## Crystals of space group P3m1: calculated shear modulus and maximum zone-centre phonon frequency without LO shift

For 8 crystals of space group P3m1, the shear modulus and maximum zone-centre phonon frequency without LO shift were computed with PET-OMat-S. The program used was UPET. The table summarises the results.

```
crystal,shear modulus (GPa),"max. phonon at Γ, no LO shift (cm⁻¹)"
Zr3Al2W3C4,107,582.9
Ta3VN2,86,565.4
AlNiCu,52,337.2
MgCoO2,36,510.6
TiCuAg,32,237.4
In6SbAs5,23,207.2
MgHgSe2,15,256.8
MgCd2AsP,14,203.4
```

There is a general tendency for the shear modulus to be higher where the maximum zone-centre phonon frequency without LO shift is higher. Not every crystal fits this picture. For MgCoO2 the maximum zone-centre phonon frequency without LO shift is 510.6 cm⁻¹, which is higher than the 337.2 cm⁻¹ of AlNiCu, but for AlNiCu the shear modulus is 52 GPa, and that of MgCoO2, 36 GPa, is lower.